Below are the longitudinal speed of sound, Poisson's ratio and transverse speed of sound of 15 crystals of three elements, all calculated in MACE at the MACE-MPA-0 level.

```
crystal           longitudinal speed of sound (km/s)  Poisson's ratio  transverse speed of sound (km/s)
NbMoN2 (P-3m1)                                  8.48             0.30                              4.53
ScZrAl6 (Fm-3m)                                 7.10             0.24                              4.15
Ta2Nb3N5 (Cm)                                   7.67             0.31                              4.00
TaSbO5 (P2/m)                                   6.53             0.27                              3.68
Ru2SiGe (Pmn2_1)                                6.23             0.27                              3.51
Ti7NbC4 (R3m)                                   6.73             0.33                              3.42
MnCoGe2 (C2/m)                                  4.85             0.21                              2.95
Hf3SnS8 (P2)                                    4.42             0.30                              2.36
Hf3Ge3N8 (Pm)                                   4.39             0.31                              2.31
Pd6Si2Ge (P-6)                                  4.86             0.36                              2.26
CdZnS2 (R3m)                                    4.44             0.33                              2.22
Cu2AgPt (P2)                                    4.05             0.36                              1.90
In3SbAs2 (I-4m2)                                3.67             0.32                              1.87
InPbSe2 (P4/mmm)                                3.16             0.33                              1.60
PtRuW6 (P4/mmm)                                 4.18             0.43                              1.46
```

The transverse speed of sound mostly rises with the longitudinal speed of sound: a higher longitudinal speed of sound tends to come with a higher transverse speed of sound. Compare Pd6Si2Ge and Hf3SnS8: the longitudinal speed of sound is 4.86 km/s against 4.42 km/s, so higher for Pd6Si2Ge, but the transverse speed of sound of Pd6Si2Ge, 2.26 km/s, is lower than the 2.36 km/s of Hf3SnS8. The transverse speed of sound ranges from 1.46 km/s for PtRuW6 to 4.53 km/s for NbMoN2.